Overview of the shear modulus, lattice parameter a and Poisson's ratio of crystals of space group P4mm that contain germanium

The table below lists the shear modulus, lattice parameter a and Poisson's ratio of 11 crystals of space group P4mm that contain germanium, which I calculated with MACE-MPA-0 in MACE 0.3.16. The column with the mean atomic mass is determined by the formula of each crystal rather than by the calculations.

\begin{tabular}{lrrrr}
\hline
crystal & mean atomic mass (u) & shear modulus (GPa) & a (Å) & Poisson's ratio \\
\hline
Zr2Ti2SiGe & 63 & 53 & 3.8671 & 0.305 \\
Ti2V2SiGe & 50 & 70 & 3.5611 & 0.296 \\
PdPtGe2 & 112 & 36 & 3.5319 & 0.371 \\
Pt2SiGe & 123 & 59 & 3.4808 & 0.352 \\
CoPdSiGe & 67 & 44 & 3.2912 & 0.363 \\
WSiGe & 95 & 156 & 3.2657 & 0.218 \\
MoSiGe & 66 & 142 & 3.2597 & 0.202 \\
AlCoRuGe & 65 & 97 & 2.9750 & 0.304 \\
NiRuSiGe & 65 & 38 & 2.9603 & 0.403 \\
CdCoNiGe & 76 & 49 & 2.8937 & 0.334 \\
VIrRuGe & 104 & 68 & 2.8765 & 0.366 \\
\hline
\end{tabular}

Of the crystals in the table, NiRuSiGe has the highest Poisson's ratio (0.403) and MoSiGe the lowest (0.202). The shear modulus and the Poisson's ratio mostly move in opposite directions in this table: a higher shear modulus usually goes with a lower Poisson's ratio. The tendency does not hold for VIrRuGe and CdCoNiGe. The shear modulus of VIrRuGe is higher (68 GPa, against 49 GPa for CdCoNiGe). Its Poisson's ratio is higher (0.366, against 0.334).